**Crystals of three elements, with volume per atom, maximum atomic spin moment and density**

Listed: volume per atom, maximum atomic spin moment and density of 8 crystals of three elements, computed with PBEsol in VASP 6.6.1. The mean atomic mass column is fixed by composition and is not a result of the calculations.

```
crystal,mean atomic mass (u),volume per atom (Å³),max. spin moment of an atom (μB),density (g/cm³)
Ni2PBr (P3m1),57.07,17.105,0.503,5.540
Fe3NiB4 (Pm),33.68,7.707,0.890,7.258
Co2NiRu (Cm),69.41,11.114,1.275,10.370
Ni2P2O7 (P2_1/c),26.48,10.208,1.619,4.308
Fe9CoPd2 (P4/mmm),64.53,11.935,2.809,8.978
ZnFeTe2 (Pmmm),94.11,21.168,2.855,7.382
MnFeNi6 (Pmm2),57.87,10.689,2.949,8.990
Mn2SeS (C2/m),55.23,17.180,4.044,5.338
```

Where the mean atomic mass is higher, the density is usually higher as well. Compare ZnFeTe2 (mean atomic mass 94.11 u, density 7.382 g/cm³) with MnFeNi6 (mean atomic mass 57.87 u, density 8.990 g/cm³). ZnFeTe2 has the higher mean atomic mass, yet the lower density. ZnFeTe2 is less dense than MnFeNi6, although its atoms are heavier. This is explained by the room they take up: the volume per atom is 21.168 Å³ for ZnFeTe2 against 10.689 Å³ for MnFeNi6. Density is mean atomic mass divided by volume per atom. A close match in mean atomic mass is found for Ni2PBr and MnFeNi6, at 57.07 u and 57.87 u. In density they are clearly apart, at 5.540 g/cm³ and 8.990 g/cm³.